We collect here the maximum atomic spin moment and maximum gap near the Fermi level of 10 point defects in crystals that contain oxygen. BLYP calculations in SIESTA 5.4.2 provide every value. A prior relaxation with PBE supplies the crystal structures for these calculations.

| crystal | crystal structure | defect | max. spin moment of an atom (μB) | max. gap near the Fermi level (eV) |
|---|---|---|---|---|
| Ba2MnO3 | C2/c | Cr-doped, cell of 24 atoms | 4.20 | 0.366 |
| InCuO2 | R-3m | Co-doped, cell of 28 atoms | 2.77 | 0.345 |
| Li2TaNbO6 | R3 | Nb vacancy, cell of 39 atoms | 0.95 | 2.040 |
| TiO2 | C2/m | 12.5% N | 0.79 | 1.087 |
| Na2ZnGeO4 | C2/m | Cu-doped, cell of 32 atoms | 0.55 | 0.593 |
| Sc2AlInO6 | R3 | Sc vacancy (site 2 of 2), cell of 39 atoms | 0.53 | 3.165 |
| LaClO | P4/nmm | As-doped, cell of 24 atoms | 0.51 | 2.115 |
| LiMg6GaO8 | P4/mmm | Au-doped, cell of 32 atoms | 0.46 | 0.925 |
| Ba2MgWO6 | Fm-3m | Ba vacancy, cell of 29 atoms | 0.23 | 2.696 |
| MgZnGe2O6 | R3 | Li-doped, cell of 40 atoms | 0.06 | 2.774 |

On the whole, the maximum atomic spin moment falls as the maximum gap near the Fermi level rises: where the maximum gap near the Fermi level is larger, the maximum atomic spin moment is mostly smaller. Compare the Nb vacancy in Li2TaNbO6 with Cu-doped Na2ZnGeO4: the maximum gap near the Fermi level of the Nb vacancy in Li2TaNbO6, 2.040 eV, exceeds that of Cu-doped Na2ZnGeO4, 0.593 eV, yet the maximum atomic spin moment of the Nb vacancy in Li2TaNbO6, 0.95 μB, is larger than the 0.55 μB of Cu-doped Na2ZnGeO4. The Sc vacancy in Sc2AlInO6 has the largest maximum gap near the Fermi level in the table, 3.165 eV, and Co-doped InCuO2 the smallest, 0.345 eV.